# Calculated mean nearest-neighbour distance, work function and surface energy of films with (0001) faces

Below are the mean nearest-neighbour distance, work function and surface energy of 10 films with (0001) faces, obtained from r2SCAN calculations in the unnamed code.

\begin{tabular}{lrrrrr}
\hline
crystal & crystal structure & film & mean nearest-neighbour distance (Å) & work function (eV) & surface energy (J/m²) \\
\hline
InNi3(0001) & P6\_3/mmc & 4.2 Å & 2.4644 & 4.6 & 1.504 \\
ZrFe6Ge4(0001) & R-3m & 19.7 Å & 2.5338 & 5.1 & 1.517 \\
InMo3Te3(0001) & P6\_3/m & 4.6 Å & 2.7075 & 4.7 & 0.806 \\
MoPb2(0001) & P6\_222 & 5.0 Å & 2.7793 & 3.8 & 0.089 \\
LiAg3(0001) & P6\_3/mmc & 11.7 Å & 2.8231 & 4.0 & 0.852 \\
InAuSn(0001) & R-3m & 7.6 Å & 2.8417 & 4.4 & 0.433 \\
Ag3Au2(0001) & R-3m & 11.8 Å & 2.8964 & 4.5 & 1.060 \\
ThCd3(0001) & P6\_3/mmc & 7.3 Å & 3.1254 & 3.6 & 1.031 \\
Mg3Sn(0001) & P6\_3/mmc & 5.2 Å & 3.1332 & 3.9 & 0.570 \\
Na3Bi(0001) & P6\_3/mmc & 5.6 Å & 3.2835 & 3.6 & 0.356 \\
\hline
\end{tabular}

A mean work function of 4.6 eV is found for the 3 crystals that contain indium, compared with 4.1 eV for all others. The mean nearest-neighbour distance broadly decreases as the work function increases across the table. Compared with MoPb2(0001), Ag3Au2(0001) has a larger work function (4.5 eV against 3.8 eV) but a larger mean nearest-neighbour distance (2.8964 Å against 2.7793 Å), contrary to the trend.